Crystals of space group P-4m2 that contain phosphorus and their calculated bulk modulus and elastic constant C13

Below are calculated values of the bulk modulus and elastic constant C13 for 14 crystals of space group P-4m2 that contain phosphorus, obtained with LDA in CP2K.

\begin{tabular}{lrr}
\hline
crystal & bulk modulus (GPa) & C13 (GPa) \\
\hline
ZrTiCo2P2 & 203 & 130.7 \\
Al3BP2N2 & 154 & 113.7 \\
Al2PN & 129 & 100.8 \\
Ga2PN & 128 & 97.1 \\
GaBP2 & 122 & 74.9 \\
InBP2 & 105 & 71.2 \\
AlGa3P4 & 90 & 64.4 \\
GaAlP2 & 89 & 65.0 \\
Ga2AsP & 81 & 57.5 \\
Al2AsP & 81 & 60.5 \\
AlIn3P4 & 75 & 58.9 \\
Ga2SbP & 69 & 48.5 \\
In2SbP & 56 & 44.1 \\
In4Sb3P & 51 & 40.1 \\
\hline
\end{tabular}

The elastic constant C13 and the bulk modulus broadly rise together: a higher elastic constant C13 usually comes with a higher bulk modulus. GaAlP2 and AlGa3P4 run against this tendency. Although the elastic constant C13 of GaAlP2 is higher, 65.0 GPa as against 64.4 GPa, its bulk modulus (89 GPa) is lower than that of AlGa3P4 (90 GPa). ZrTiCo2P2 stands out with the highest bulk modulus, 203 GPa, whereas the lowest value, 51 GPa, is found for In4Sb3P.